## Minimum direct gap, electron affinity, surface energy and ionisation energy across a set of films with (100) faces

Below are the minimum direct gap, electron affinity, surface energy and ionisation energy of 12 films with (100) faces. All values were calculated with PBEsol using VASP.

| crystal | crystal structure | film | minimum direct gap (eV) | electron affinity (eV) | surface energy (J/m²) | ionisation energy (eV) |
|---|---|---|---|---|---|---|
| YSc2InN4(100) | I-4m2 | 6.9 Å | 0.859 | 2.899 | 1.08 | 3.76 |
| Zn2TeSe(100) | Pmn2_1 | 4.1 Å | 2.744 | 3.041 | 0.27 | 5.79 |
| BaCa2As2(100) | Cmc2_1 | 6.9 Å | 0.314 | 3.181 | 0.78 | 3.49 |
| Al2Ga3Sb5(100) | Imm2 | 4.3 Å | 1.245 | 3.826 | 0.50 | 4.95 |
| Ga3AsP2(100) | I-4m2 | 7.8 Å | 1.481 | 4.182 | 0.80 | 5.17 |
| NaMgF3(100) | Pnma | 8.2 Å | 5.855 | 2.207 | 0.69 | 8.06 |
| Ga2AsN(100) | Pmn2_1 | 3.6 Å | 2.117 | 3.559 | 0.53 | 5.53 |
| Si2Ge3C(100) | Imm2 | 3.6 Å | 0.176 | 4.393 | 0.87 | 4.56 |
| MgZnO2(100) | Pmn2_1 | 6.5 Å | 2.243 | 3.570 | 1.24 | 5.78 |
| Al2GaSb2As(100) | Imm2 | 4.2 Å | 1.531 | 3.772 | 0.53 | 5.21 |
| TiSnO4(100) | Pmn2_1 | 4.6 Å | 1.433 | 4.696 | 1.99 | 6.06 |
| Ga2In3P5(100) | C2 | 13.5 Å | 1.200 | 3.563 | 1.10 | 4.69 |

Of the crystals in the table, NaMgF3(100) has the largest minimum direct gap, at 5.855 eV, and Si2Ge3C(100) the smallest, at 0.176 eV. As a rough rule here, the higher the ionisation energy, the larger the minimum direct gap. A case that breaks the pattern is TiSnO4(100) next to Ga2AsN(100). Its ionisation energy is higher, 6.06 eV compared with 5.53 eV, and still its minimum direct gap is smaller, 1.433 eV compared with 2.117 eV.